This table summarizes calculated values of elastic constant C44 and elastic constant C12 for 7 crystals that contain niobium. Each value comes from MACE-MPA-0, as implemented in MACE.

| crystal | structure | C44 (GPa) | C12 (GPa) |
|---|---|---|---|
| Ti2Nb3N5 | R-3m | 181 | 191.98 |
| Nb3W5 | Im-3m | 86 | 198.03 |
| Nb2BAs | P6_3/mmc | 142 | 103.32 |
| Nb2Se5 | I4/mmm | 5 | 49.22 |
| TaNbCrC3 | P3m1 | 184 | 192.39 |
| NbIr3 | Cu3Au type | 224 | 258.98 |
| Nb2CoRu | P4/mmm | 49 | 157.63 |

Crystals with a higher elastic constant C44 tend to have a higher elastic constant C12 as well. Among the departures from this tendency is Ti2Nb3N5. Its elastic constant C44 of 181 GPa exceeds the 86 GPa of Nb3W5, whereas its elastic constant C12 (191.98 GPa) is lower than the 198.03 GPa found for Nb3W5. The highest elastic constant C12 in the table belongs to NbIr3 (258.98 GPa), and the lowest to Nb2Se5 (49.22 GPa).